**Computed work function and density of states near the Fermi level of selected films that contain copper**

For each of 10 films that contain copper, the table records the work function and density of states near the Fermi level as calculated with PBEsol in VASP. The crystal structures had previously been relaxed with PBE.

| crystal | crystal structure | film | work function (eV) | DOS within 0.2 eV of the Fermi level (states/eV per atom) |
|---|---|---|---|---|
| Al6CuPt2(10-10) | P-3m1 | 10.8 Å | 4.36 | 0.4 |
| Al2NiCu(110) | P4/mmm | 8.3 Å | 4.78 | 0.4 |
| MgCu2SnSe4(100) | C2/m | 19.0 Å | 5.43 | 0.3 |
| TiCu(001) | P4/nmm | 5.9 Å | 4.18 | 2.4 |
| CdCu2Sn(11-20) | P-6m2 | 4.2 Å | 4.26 | 0.7 |
| CuAuSn4Bi4(100) | C2 | 13.2 Å | 4.16 | 0.5 |
| Cu3Se2(100) | P-42_1m | 12.8 Å | 5.50 | 0.7 |
| CuAuSn2(11-20) | P-3m1 | 6.5 Å | 4.41 | 0.6 |
| CuRu3(11-20) | P-6m2 | 8.1 Å | 4.45 | 1.2 |
| CuSe2(010) | Pnnm | 15.6 Å | 5.11 | 0.6 |

No crystal in the table exceeds the density of states near the Fermi level of TiCu(001), which is 2.4 states/eV per atom, and none falls below that of MgCu2SnSe4(100), which is 0.3 states/eV per atom. Sorting the crystals by work function leaves the density of states near the Fermi level without any clear pattern. The work functions of TiCu(001) and CuAuSn4Bi4(100), 4.18 eV and 4.16 eV, are nearly equal, whereas their densities of states near the Fermi level, 2.4 states/eV per atom and 0.5 states/eV per atom, are distinctly apart.